For each of 7 crystals of space group P3m1, we calculated the formation energy, elastic constant C11, volume per atom and elastic constant C13 with MACE-MPA-0, using MACE, and the results are collected in the table below. Calculations of this kind do not tell us whether all of these crystals can actually be made, and some of them exist only on paper.

| crystal | formation energy (eV/atom) | C11 (GPa) | volume per atom (Å³) | C13 (GPa) |
|---|---|---|---|---|
| Sr3GeSe | −0.867 | 41.0 | 36.00 | 5.5 |
| AlGaTlP3 | −0.250 | 122.4 | 22.90 | 49.4 |
| Zn3SiSe | −0.008 | 82.1 | 21.45 | 2.5 |
| LiCrAsBr | −0.565 | 70.0 | 19.74 | 22.8 |
| InCuAgPd3 | −0.280 | 192.3 | 16.14 | 72.5 |
| CeScO3 | −3.456 | 160.4 | 13.55 | 73.6 |
| NaLiNbO2 | −1.748 | 186.1 | 13.30 | 24.7 |

- The elastic constant C13 is highest for CeScO3 (73.6 GPa) and lowest for Zn3SiSe (2.5 GPa).
- Crystals with a higher elastic constant C11 tend to have a higher elastic constant C13 as well, although the trend is not strict.
- Not every pair follows this pattern. Compare Zn3SiSe and Sr3GeSe: Zn3SiSe has the higher elastic constant C11, 82.1 GPa to 41.0 GPa, and still its elastic constant C13, 2.5 GPa, is lower than the 5.5 GPa of Sr3GeSe.